We calculated the Poisson's ratio and density of 9 crystals of two elements with PET-OMAD-S, using UPET, and collect the results in the table below.

```
crystal    structure  Poisson's ratio  density (g/cm³)
GeTe       rock salt           0.2518              6.5
Mg2Ag       P6_3/mmc           0.3976              4.3
YZn             R-3m           0.3665              5.3
LaHg3     Cu3Au type           0.3640             12.0
W2C            P-31m           0.3193             17.0
Mg2Ge           Pnma           0.3152              3.4
Ta3Al5        P4/mmm           0.2721              8.8
GePb     zinc blende           0.3819              7.4
TiAg          P4/nmm           0.3673              7.8
```

The Poisson's ratio and the density vary largely independently of one another in the present data. Of all entries, the Poisson's ratio is highest for Mg2Ag, at 0.3976, and lowest for GeTe, at 0.2518.